Films that contain titanium and their ionisation energy, surface energy, electron affinity and band gap

The numbers below are calculated, not measured. They give ionisation energy, surface energy, electron affinity and band gap for 17 films that contain titanium, from r2SCAN runs in GPAW.

| crystal | crystal structure | film | ionisation energy (eV) | surface energy (J/m²) | electron affinity (eV) | band gap (eV) |
|---|---|---|---|---|---|---|
| MgTi2O5(001) | Cmcm | 5.0 Å | 6.23 | 1.4 | 3.02 | 3.208 |
| ZrTiO4(001) | C2/m | 7.2 Å | 6.45 | 1.5 | 3.13 | 3.321 |
| CdTiO3(10-11) | R-3 | 17.4 Å | 6.41 | 1.2 | 3.23 | 3.175 |
| TiSiC2(11-20) | P3m1 | 6.5 Å | 4.27 | 2.0 | 3.26 | 1.003 |
| MgTiO3(001) | C2/m | 19.1 Å | 6.77 | 0.7 | 3.46 | 3.314 |
| TiRuTe(110) | half-Heusler | 8.6 Å | 4.09 | 1.4 | 3.69 | 0.400 |
| TiSi3C4(11-20) | P3m1 | 6.3 Å | 5.04 | 2.4 | 3.69 | 1.344 |
| Zr2HfTiO8(010) | Cmmm | 6.8 Å | 7.64 | 0.8 | 3.76 | 3.878 |
| TiRhAs(110) | half-Heusler | 4.1 Å | 4.25 | 1.7 | 3.79 | 0.458 |
| TiCoBi(110) | half-Heusler | 10.5 Å | 4.29 | 1.6 | 3.94 | 0.347 |
| TiCoSb(110) | half-Heusler | 8.3 Å | 4.42 | 1.9 | 4.09 | 0.328 |
| TiGeO4(001) | P2_1/c | 4.9 Å | 7.36 | 1.2 | 4.52 | 2.843 |
| HfTiSe4(010) | P2_1/m | 7.7 Å | 6.25 | 0.4 | 5.24 | 1.006 |
| ZrHfTi2O8(100) | Imm2 | 10.1 Å | 7.41 | 1.1 | 5.30 | 2.107 |
| HfTiS4(010) | Pc | 18.6 Å | 6.24 | 0.9 | 5.36 | 0.881 |
| TiSnS4(110) | Imma | 10.0 Å | 6.50 | 0.3 | 5.36 | 1.141 |
| TiSiO4(010) | Cmmm | 6.3 Å | 8.04 | 0.9 | 6.16 | 1.883 |

The ionisation energy ranges from 4.09 eV for TiRuTe(110) to 8.04 eV for TiSiO4(010). Band gap and ionisation energy tend to go together. Where the band gap is larger, the ionisation energy is usually higher too. TiSiO4(010) and ZrTiO4(001) are a counterexample. With 3.321 eV against 1.883 eV, ZrTiO4(001) has the larger band gap. But its ionisation energy is lower: 6.45 eV, against 8.04 eV for TiSiO4(010). Of these crystals, 8 contain oxygen. Their mean ionisation energy is 7.04 eV, against 5.04 eV for the rest. For HfTiSe4(010) the band gap is 1.006 eV, for TiSiC2(11-20) it is 1.003 eV, so nearly the same. The ionisation energy is 6.25 eV for HfTiSe4(010) but 4.27 eV for TiSiC2(11-20).